We ran PET-MAD-S 1.6 calculations in UPET for 10 crystals that contain cadmium, and the table shows the resulting bulk modulus and elastic constant C33. Keep in mind that these results say nothing about whether each crystal can be made. Some are known only from calculations.

```
crystal	structure	bulk modulus (GPa)	C33 (GPa)
K2ZnCdBi2	P-6m2	21.91	20.1
NaCdSi	P4/nmm	24.67	36.0
Sr2InCdHg4	R-3m	39.10	52.4
MgCd2HgSe4	I-42m	47.44	60.5
Mg3Cd3Te5Se	P3m1	37.26	63.3
CdSn2As2	R-3m	49.41	67.2
Cd5HgTe4Se2	P3m1	40.21	69.2
ZnCd2Br4F2	I4/mmm	32.00	104.2
CdCuS2	P3m1	67.27	130.4
ZrCdN2	R-3m	180.81	281.4
```

The bulk modulus spans from 21.91 GPa for K2ZnCdBi2 up to 180.81 GPa for ZrCdN2. Looking at bulk modulus and elastic constant C33 side by side, most crystals with a higher bulk modulus also show a higher elastic constant C33. An example that goes the other way: the bulk modulus of MgCd2HgSe4 (47.44 GPa) is higher than that of ZnCd2Br4F2 (32.00 GPa), and still MgCd2HgSe4 has a lower elastic constant C33, 60.5 GPa compared with 104.2 GPa.